The 7 films that contain lead below are listed with their ionisation energy, electron affinity and minimum direct gap, computed by PBEsol in CP2K. All calculations use structures previously relaxed with PBE.

\begin{tabular}{lrrrrr}
\hline
crystal & crystal structure & film & ionisation energy (eV) & electron affinity (eV) & minimum direct gap (eV) \\
\hline
PbAs2O6(11-20) & P-31m & 5.0 Å & 6.811 & 3.6 & 3.350 \\
MgPbSeS(11-20) & R3m & 8.1 Å & 5.151 & 3.3 & 1.990 \\
Si5PbC6(10-10) & P31m & 14.4 Å & 6.077 & 4.5 & 1.957 \\
HfPbS3(010) & Pnma & 7.6 Å & 6.369 & 4.5 & 1.935 \\
PbSbClO2(100) & Cmcm & 11.4 Å & 6.288 & 4.6 & 1.723 \\
GePb3C2(11-20) & P3m1 & 4.0 Å & 4.661 & 4.2 & 0.648 \\
CdPbTe2(10-10) & R-3m & 5.2 Å & 4.631 & 4.0 & 0.646 \\
\hline
\end{tabular}

Crystals with a larger minimum direct gap tend to have a higher ionisation energy. Counter to this, MgPbSeS(11-20) combines a larger minimum direct gap than HfPbS3(010) (1.990 eV against 1.935 eV) with a lower ionisation energy (5.151 eV against 6.369 eV). Extremes of ionisation energy: maximum 6.811 eV (PbAs2O6(11-20)), minimum 4.631 eV (CdPbTe2(10-10)).